**Crystals of the CsCl type compared by lattice parameter a and elastic constant C11**

For 12 crystals of the CsCl type, the lattice parameter a and elastic constant C11 were calculated with vdW-DF-C09 using SIESTA, and the results are collected below.

| crystal | a (Å) | C11 (GPa) |
|---|---|---|
| LiLa | 3.810 | 30.79 |
| InAg | 3.441 | 64.07 |
| LaCu | 3.551 | 68.93 |
| LaAg | 3.719 | 72.54 |
| AgSn | 3.510 | 75.97 |
| AgPb | 3.589 | 76.20 |
| LaZn | 3.678 | 83.20 |
| LaAu | 3.683 | 93.84 |
| MgAg | 3.288 | 98.78 |
| CdAg | 3.308 | 109.89 |
| ZnAg | 3.117 | 133.76 |
| WMo | 3.151 | 531.63 |

A higher elastic constant C11 tends to come with a smaller lattice parameter a in this table. LaAu and InAg go against this: LaAu has an elastic constant C11 of 93.84 GPa and InAg one of 64.07 GPa, but the lattice parameter a is 3.683 Å for LaAu and 3.441 Å for InAg, so that of LaAu is larger. In the series LaCu 68.93 GPa, LaAg 72.54 GPa, LaAu 93.84 GPa, only one element changes, moving down its group, and the elastic constant C11 goes up at every step.